## Crystals of space group I-4 and their transverse speed of sound, bulk modulus and minimum direct gap

The table lists 13 crystals of space group I-4. For each, it gives the transverse speed of sound, bulk modulus and minimum direct gap. All values were calculated with PBE in VASP.

```
crystal,transverse speed of sound (km/s),bulk modulus (GPa),minimum direct gap (eV)
BeCdSi2P4,4.0,83.15,1.45
ZnAg2SiSe4,1.8,51.38,0.76
Sc2CdS4,1.8,23.33,2.63
ZnIn2Se4,1.8,28.69,0.97
GaInCdSe4,1.8,27.87,1.11
AlPO4,3.3,20.23,5.65
Ga2HgSe4,1.8,31.14,0.90
Ga2CdTe4,1.7,25.16,1.03
AlGaAg2Te4,1.8,41.54,0.57
ScAsO4,1.9,13.27,4.52
Ga2CdSe4,1.9,31.74,1.33
Ga2HgTe4,1.6,24.88,0.65
LiPbBO4,2.5,71.83,1.65
```

AlPO4 has the largest minimum direct gap in the table, at 5.65 eV. AlGaAg2Te4 has the smallest, at 0.57 eV. The transverse speed of sound tends to follow the minimum direct gap. Crystals whose minimum direct gap is larger mostly have a transverse speed of sound that is higher.

Not every pair fits. Ga2CdTe4 has the larger minimum direct gap, 1.03 eV compared with 0.57 eV for AlGaAg2Te4. Its transverse speed of sound, 1.7 km/s, is lower than the 1.8 km/s of AlGaAg2Te4. 3 of the crystals contain oxygen. Their mean minimum direct gap is 3.94 eV. For the others it is 1.14 eV.